# Calculated elastic constant C11, lattice parameter a and effective electron mass for crystals with the half-Heusler structure

Calculations with PBEsol in VASP give the elastic constant C11, lattice parameter a and effective electron mass of the 11 crystals with the half-Heusler structure shown in the table. The mean atomic mass follows from the formula alone and is not computed.

| crystal | C11 (GPa) | a (Å) | electron mass (mₑ) | mean atomic mass (u) |
|---|---|---|---|---|
| TiOsTe | 258.99 | 6.10 | 0.2 | 122 |
| ZrCoBi | 260.61 | 6.14 | 1.6 | 120 |
| ZrNiGe | 268.91 | 5.82 | 0.6 | 74 |
| NbFeBi | 300.72 | 6.01 | 0.3 | 119 |
| HfIrSb | 265.62 | 6.26 | 0.2 | 164 |
| CsKS | 30.10 | 7.74 | 0.3 | 68 |
| NaSrSb | 46.92 | 7.57 | 0.2 | 77 |
| HfGaAu | 187.79 | 6.18 | 0.4 | 148 |
| ZrGaAu | 180.75 | 6.22 | 0.4 | 119 |
| CsRbO | 64.86 | 6.89 | 0.3 | 78 |
| LaNiSb | 196.76 | 6.52 | 0.5 | 106 |

Crystals with a higher elastic constant C11 tend to have a smaller lattice parameter a. An exception: HfIrSb has a higher elastic constant C11 than TiOsTe (265.62 GPa and 258.99 GPa), but the lattice parameter a of HfIrSb, 6.26 Å, is larger than that of TiOsTe, 6.10 Å. Of all entries, NbFeBi has the highest elastic constant C11 (300.72 GPa) and CsKS the lowest (30.10 GPa).